## Crystals of space group Fd-3m: mean nearest-neighbour distance, density and band gap

We run Quantum ESPRESSO with PBE on 7 crystals of space group Fd-3m and report their calculated mean nearest-neighbour distance, density and band gap in the table. We derive the mean atomic mass from the formula, not from the calculations.

```
crystal	mean nearest-neighbour distance (Å)	density (g/cm³)	band gap (eV)	mean atomic mass (u)
NiO2	1.886	4.7	1.17	30.2
Co3S4	2.165	5.1	0.00	43.6
Fe3O4	1.936	5.2	0.00	33.1
AlTlO2	2.154	6.6	2.19	65.8
CsW2O6	2.097	7.0	0.00	66.3
Ru3O4	2.043	7.5	0.00	52.5
Hg2Pt2O7	2.055	11.0	0.00	82.1
```

Where the mean atomic mass is higher, the density is usually higher too. Co3S4 and Fe3O4 run against this tendency: Co3S4 has the higher mean atomic mass of the two (43.6 u against 33.1 u), yet its density, 5.1 g/cm³, is lower than that of Fe3O4, 5.2 g/cm³.